Point defects in crystals that contain oxygen: maximum atomic spin moment and gap between filled and empty levels

For 6 point defects in crystals that contain oxygen, the table gives the maximum atomic spin moment and gap between filled and empty levels. These are calculated values, obtained with PBE0@PBE in GPAW. Before these calculations, the structures were relaxed with a different method, LDA.

\begin{tabular}{lrrrr}
\hline
crystal & crystal structure & defect & max. spin moment of an atom (μB) & gap between filled and empty levels (eV) \\
\hline
Mg2NbAlO6 & R3 & Ge-doped, cell of 40 atoms & 0.2 & 1.46 \\
YClO & P4/nmm & Cl vacancy, cell of 23 atoms & 0.0 & 1.63 \\
ZrSiGe2O8 & C2/m & Bi-doped, cell of 48 atoms & 0.2 & 1.73 \\
Si3GeO8 & C2 & Si vacancy (site 2 of 2), cell of 23 atoms & 0.6 & 3.19 \\
SiO2 & P4\_32\_12 & Si vacancy, cell of 23 atoms & 0.6 & 3.25 \\
Si2CO6 & C2 & H interstitial, cell of 37 atoms & 0.3 & 4.45 \\
\hline
\end{tabular}

If we compare two crystals, the one with the larger gap between filled and empty levels will in most cases also have the larger maximum atomic spin moment. The H interstitial in Si2CO6 and the Si vacancy in Si3GeO8 go against the tendency. Although the gap between filled and empty levels of the H interstitial in Si2CO6 is larger (4.45 eV versus 3.19 eV), its maximum atomic spin moment is smaller than that of the Si vacancy in Si3GeO8 (0.3 μB versus 0.6 μB).